# Calculated density of states near the Fermi level, distance to the site's neighbours and change in volume per atom for point defects in crystals that contain hafnium

Here we have 16 point defects in crystals that contain hafnium, and for each of them the density of states near the Fermi level, distance to the site's neighbours and change in volume per atom as calculated with HSE06. The calculations were run in the unnamed code.

| crystal | crystal structure | defect | DOS within 0.4 eV of the Fermi level (states/eV per atom) | mean distance to neighbours (Å) | change in volume (%) |
|---|---|---|---|---|---|
| Hf3Si2 | P4/mbm | Al-doped, cell of 30 atoms | 0.5 | 2.78 | 0.6 |
| Hf4Co7Ge6 | Im-3m | 14.3% Ni | 0.4 | 2.51 | 1.0 |
| Hf4BiAsP2 | P-6m2 | Ta-doped, cell of 32 atoms | 0.2 | 2.48 | -0.7 |
| HfNi2Si2 | I4/mmm | As-doped, cell of 45 atoms | 0.3 | 2.31 | 0.4 |
| Hf5N4 | R-3m | C-doped, cell of 36 atoms | 0.3 | 2.26 | 0.4 |
| Y4HfN5 | I4/m | P-doped, cell of 30 atoms | 0.1 | 2.56 | 3.6 |
| Hf5Si3 | P6_3/mcm | 10% Zr | 0.4 | 3.19 | 0.4 |
| HfCo4Ge6 | I-42m | Zn-doped, cell of 33 atoms | 0.3 | 2.41 | -0.3 |
| ZrHfSn | P-62m | Ti-doped, cell of 27 atoms | 0.4 | 2.77 | -0.9 |
| HfB2 | P6/mmm | W-doped, cell of 24 atoms | 0.1 | 2.48 | -1.9 |
| ZrHfSbAs | P6_3mc | Nb-doped, cell of 32 atoms | 0.2 | 2.77 | -0.7 |
| HfSi2 | Cmcm | Nb-doped, cell of 30 atoms | 0.2 | 2.75 | -1.0 |
| Hf2Ge | I4/mcm | Sb-doped, cell of 24 atoms | 0.3 | 2.87 | 1.6 |
| HfC | rock salt | 3.7% F | 0.1 | 2.46 | 0.4 |
| Hf4InN3 | P6_3/mmc | O-doped, cell of 48 atoms | 0.2 | 2.30 | 0.1 |
| HfN | rock salt | 3.7% Cd | 0.2 | 2.33 | 0.5 |

Knowing the density of states near the Fermi level of a crystal in this table tells us little about its change in volume per atom. Of all the crystals listed, P-doped Y4HfN5 has the largest change in volume per atom (3.6 %) and W-doped HfB2 the smallest (-1.9 %). Among the crystals, 4 contain nitrogen. Their mean change in volume per atom is 1.2 %, whereas that of the others is -0.1 %.